### Point defects in crystals that contain germanium: defect formation energy and outward shift of the neighbours

Each row of the table is one of 19 point defects in crystals that contain germanium. The columns give the defect formation energy and outward shift of the neighbours from MACE-MPA-0 calculations. MACE was used for all of them.

| crystal | crystal structure | defect | defect formation energy (eV) | mean outward shift of neighbours (Å) |
|---|---|---|---|---|
| MgGeO3 | R-3 | Ge vacancy, cell of 39 atoms | 10.8 | 0.215 |
| Zr2SiGeO8 | P-4m2 | Ge-on-Zr antisite, cell of 24 atoms | 5.4 | -0.197 |
| TiGeO4 | P-42_1m | O vacancy (next to 2 Ge and 1 Ti), cell of 23 atoms | 4.1 | 0.068 |
| HfGe2SnO8 | Cmm2 | O vacancy (site 4 of 4), cell of 23 atoms | 3.9 | 0.071 |
| In2Ge2O7 | C2/m | O vacancy (site 2 of 3), cell of 32 atoms | 3.3 | -0.410 |
| Si3GeC4 | P3m1 | C vacancy (site 4 of 4), cell of 31 atoms | 3.2 | -0.058 |
| TiNbSiGe | Cm | Ti vacancy, cell of 31 atoms | 2.0 | -0.046 |
| Si7Ge9 | Pm | Ge vacancy (site 5 of 9), cell of 31 atoms | 1.9 | -0.291 |
| Ge3Sn | Fmm2 | Sn vacancy, cell of 31 atoms | 1.5 | -0.323 |
| Ti5Ge3 | P6_3/mcm | Ti vacancy (8-fold site), cell of 31 atoms | 1.2 | -0.066 |
| SiGeSn2C4 | P-4m2 | Ge-on-Si antisite, cell of 32 atoms | 1.2 | 0.074 |
| GeSb2Te3Se | – | Se-on-Sb antisite (site 1 of 2), sheet, cell of 28 atoms | 1.0 | 0.076 |
| Si4GeC3 | P-43m | Si vacancy, cell of 31 atoms | 0.7 | -0.417 |
| Ge2Sn3 | R3m | Sn vacancy (site 2 of 6), cell of 29 atoms | 0.6 | -0.557 |
| Ge3C | P6_3mc | Ge vacancy (next to 1 C), cell of 31 atoms | 0.3 | 0.378 |
| Si5Ge | Cm | Ge-on-Si antisite (site 5 of 10), cell of 36 atoms | 0.1 | 0.033 |
| SiGe | R3m | Si-on-Ge antisite (site 3 of 5), cell of 30 atoms | 0.0 | -0.045 |
| TaSi5Ge6 | P-4m2 | Si-on-Ge antisite (site 1 of 3), cell of 24 atoms | -0.1 | -0.036 |
| Ge2SnN4 | Imma | Ge-on-Sn antisite, cell of 28 atoms | -0.5 | -0.101 |

Compare the outward shift of the neighbours with the defect formation energy. No clear pattern connects the two in this table. The defect energies use the pure elements as the source and sink of atoms. The defects themselves are neutral.